## Table of minimum direct gap, formation energy and density for crystals that contain zinc

Listed below are 10 crystals that contain zinc with their minimum direct gap, formation energy and density, as obtained from r2SCAN calculations in VASP 6.6.1. The mean atomic mass listed in the table follows from the formula of each crystal rather than from the computed results.

| crystal | structure | minimum direct gap (eV) | formation energy (eV/atom) | density (g/cm³) | mean atomic mass (u) |
|---|---|---|---|---|---|
| MgZnAl4O8 | F-43m | 5.3 | −3.1368 | 4.1 | 23.3 |
| VZnAsO6 | Cm | 2.4 | −1.8407 | 4.4 | 31.9 |
| Na3LiZn2S4 | Imm2 | 2.1 | −1.1170 | 2.8 | 33.5 |
| Zn2SnO4 | Pbam | 2.0 | −1.7286 | 6.4 | 44.8 |
| La2ZnNiO6 | R-3 | 1.4 | −2.5923 | 7.2 | 49.8 |
| ZnSnO2 | I-42d | 0.3 | −1.1739 | 5.9 | 54.0 |
| Ba3Ta2ZnO9 | P-3m1 | 4.1 | −3.1429 | 7.9 | 65.6 |
| Zn4Se3S | P3m1 | 2.0 | −0.8678 | 5.0 | 66.3 |
| MgZnTeSe | P3m1 | 1.0 | −0.8825 | 4.4 | 74.1 |
| Zn2BeHg3S6 | Cm | 0.9 | −0.5444 | 5.9 | 77.8 |

Crystals with a higher formation energy tend to have a smaller minimum direct gap. One deviation is found for Na3LiZn2S4 and La2ZnNiO6. The formation energy is −1.1170 eV/atom for Na3LiZn2S4 and −2.5923 eV/atom for La2ZnNiO6, while the minimum direct gap is 2.1 eV and 1.4 eV, so the minimum direct gap of Na3LiZn2S4 is larger despite its higher formation energy. Among the listed crystals, the minimum direct gap of MgZnAl4O8 is largest and that of ZnSnO2 is smallest, with 5.3 eV and 0.3 eV respectively.